This memo reports the formation energy, elastic constant C11 and shear modulus of 8 crystals that contain silicon. All values were calculated with PBE using VASP.

| crystal | structure | formation energy (eV/atom) | C11 (GPa) | shear modulus (GPa) |
|---|---|---|---|---|
| SrSi2 | P4_332 | -0.361 | 80.17 | 29.6 |
| Si2Sn | I-4m2 | 0.151 | 128.24 | 43.0 |
| SiGe3 | P-4m2 | 0.016 | 140.67 | 51.7 |
| SnSiO4 | P-42_1m | -2.018 | 269.23 | 122.0 |
| CdCo2Si | P4/mmm | -0.203 | 292.38 | 76.2 |
| NiRuSi2 | P4/mmm | -0.445 | 319.50 | 70.3 |
| HfSiN2 | P4/mmm | -0.558 | 344.16 | 65.7 |
| WMoSi4 | P4/nmm | -0.416 | 400.15 | 182.6 |

As a rule, though not without exceptions, the crystals with the higher elastic constant C11 are also those with the higher shear modulus. This does not hold for HfSiN2 and SnSiO4. The elastic constant C11 is 344.16 GPa for HfSiN2 and 269.23 GPa for SnSiO4, whereas the shear modulus is 65.7 GPa for HfSiN2 and 122.0 GPa for SnSiO4, so that the shear modulus of HfSiN2 is lower. At 182.6 GPa, the shear modulus of WMoSi4 is the highest in this set. That of SrSi2, at 29.6 GPa, is the lowest.